This page collects 13 crystals that contain gallium together with their elastic constant C13, elastic constant C12, elastic constant C33 and minimum optical phonon frequency, which we calculated with PET-OMat-S+D3(BJ) using UPET 0.3.1.

| crystal | structure | C13 (GPa) | C12 (GPa) | C33 (GPa) | min. optical phonon at Γ (cm⁻¹) |
|---|---|---|---|---|---|
| ScAlGaN3 | P3m1 | 98.5 | 138.6 | 487.54 | 135.91 |
| Ga3Se3N | P-62m | −1.2 | 6.3 | 115.75 | 16.12 |
| AlGa4InAs6 | R3 | 29.0 | 46.0 | 136.16 | 47.89 |
| Ga3In2N5 | R3m | 76.4 | 88.1 | 324.02 | 60.87 |
| Ga4TeSe2S | R3m | 11.1 | 22.6 | 37.28 | 20.82 |
| GaInCu2O4 | R-3m | 102.7 | 82.1 | 384.18 | 37.31 |
| Ga4B2Sb3As3 | P3m1 | 47.6 | 40.6 | 140.37 | 25.02 |
| YGa2InN4 | I-4 | 121.2 | 119.1 | 156.96 | 139.55 |
| Sr2CaGa3Sn3H3 | R3 | 25.1 | 30.1 | 54.97 | 72.79 |
| Ga5InSb3As3 | P3m1 | 24.7 | 39.9 | 122.32 | 28.00 |
| GaInSe2 | P-6m2 | 10.8 | 22.8 | 39.92 | 19.07 |
| Ga4InSbAs4 | R3m | 30.8 | 38.1 | 121.05 | 32.30 |
| AlGa4InSb6 | R3 | 24.3 | 34.7 | 101.07 | 33.80 |

The highest minimum optical phonon frequency in the table belongs to YGa2InN4 (139.55 cm⁻¹), and the lowest to Ga3Se3N (16.12 cm⁻¹). Crystals with a higher elastic constant C12 mostly have a higher minimum optical phonon frequency as well, although the trend is not strict. The tendency does not hold for Ga4B2Sb3As3 and Sr2CaGa3Sn3H3. Although the elastic constant C12 of Ga4B2Sb3As3 is higher (40.6 GPa against 30.1 GPa), its minimum optical phonon frequency is lower than that of Sr2CaGa3Sn3H3 (25.02 cm⁻¹ against 72.79 cm⁻¹). If we separate out the 4 crystals that contain nitrogen, their mean minimum optical phonon frequency is 88.11 cm⁻¹, against 35.22 cm⁻¹ for the remainder of the table. These results say nothing about whether every crystal listed here can be synthesised, and some are known only from calculations.